For each of 17 point defects in crystals that contain oxygen, the table gives the change in volume per atom and distance to the site's neighbours as calculated with CHGNet 0.3.0 in the chgnet package.

```
crystal    crystal structure                      defect  change in volume (%)  mean distance to neighbours (Å)
SrO                rock salt  Si-doped, cell of 32 atoms                  5.79                            2.911
Ga2PbO4                 Ama2                    12.5% Br                 16.24                            2.802
Ba5Ta4O15              P-3m1  Br-doped, cell of 24 atoms                  8.77                            2.612
TiVO3                    R3c                      25% Pb                  5.13                            2.532
TiIrO4                  Cmmm  Cl-doped, cell of 24 atoms                  3.24                            2.341
TiV2MoO10               P4mm                       5% Cl                  5.03                            2.297
ZnSnO3                   R-3                    12.5% In                  1.98                            2.225
ScAlO3                   R3c  Sn-doped, cell of 40 atoms                  3.02                            2.086
BaSrTi2O6               Amm2                     16.7% N                  1.20                            2.009
Ta3VO10                   Pm                       10% N                  1.25                            2.002
Li4H3BrO3             P2_1/m                    6.25% Co                 -1.67                            2.000
TaNbO5                  Immm   W-doped, cell of 28 atoms                 -0.21                            1.997
Ga2O3                   C2/m                     16.7% N                  0.82                            1.981
SiGeO4               P-42_1m  Sb-doped, cell of 24 atoms                  3.77                            1.981
LuTaO4                  C2/c  Nb-doped, cell of 24 atoms                  0.28                            1.926
Ta2O5                   Cmmm                       10% N                  1.14                            1.911
SrFeNO2               P4/mmm                       25% C                  0.64                            1.787
```

- A larger distance to the site's neighbours mostly goes with a larger change in volume per atom in these crystals.
- An exception is Li4H3BrO3 with 6.25% Co: its distance to the site's neighbours is larger than that of Ta2O5 with 10% N (2.000 Å against 1.911 Å), yet its change in volume per atom is smaller (-1.67 % against 1.14 %).
- The distance to the site's neighbours ranges from 1.787 Å for SrFeNO2 with 25% C to 2.911 Å for Si-doped SrO.